Volume per atom, minimum optical phonon frequency and maximum zone-centre phonon frequency without LO shift of crystals of space group P-3m1

Here we give the volume per atom, minimum optical phonon frequency and maximum zone-centre phonon frequency without LO shift for 20 crystals of space group P-3m1. These are calculated values, obtained with HSE06 in the unnamed code.

```
crystal,volume per atom (Å³),min. optical phonon at Γ (cm⁻¹),"max. phonon at Γ, no LO shift (cm⁻¹)"
Y3Mg2In,27.004,78,231.42
Al3Ni2Rh,12.317,133,347.79
Ga3Cu2,15.432,84,222.61
Ti3AsO2,11.730,137,440.45
Nb2VC3,10.269,137,659.88
Ti2VC3,9.492,188,733.62
Al3Ni2Ru,12.255,152,365.21
In3Ni2,17.604,110,207.87
Y2S3,23.335,91,308.85
Y3Mg2Al,25.936,96,240.73
Al3Pt2,15.897,115,359.93
Al3Pd2,15.879,148,333.77
Al3Ir2,15.399,134,373.11
ZrTiC2,11.453,111,719.91
Y2Se3,26.800,75,205.96
Al3Ru2,15.126,137,367.92
TiAlWC,13.317,91,702.40
Ba2MgS3,27.169,65,296.02
Zr2VC3,11.409,132,673.72
Al3Ni2,13.502,207,374.50
```

Sorting the table by minimum optical phonon frequency shows the volume per atom mostly decreasing as the minimum optical phonon frequency increases. The trend has exceptions. Al3Pd2 has a higher minimum optical phonon frequency than ZrTiC2 (148 cm⁻¹ against 111 cm⁻¹), yet its volume per atom, 15.879 Å³, is larger than that of ZrTiC2, 11.453 Å³. Down the group, the minimum optical phonon frequency falls at each step: Al3Ni2 207 cm⁻¹, Al3Pd2 148 cm⁻¹, Al3Pt2 115 cm⁻¹.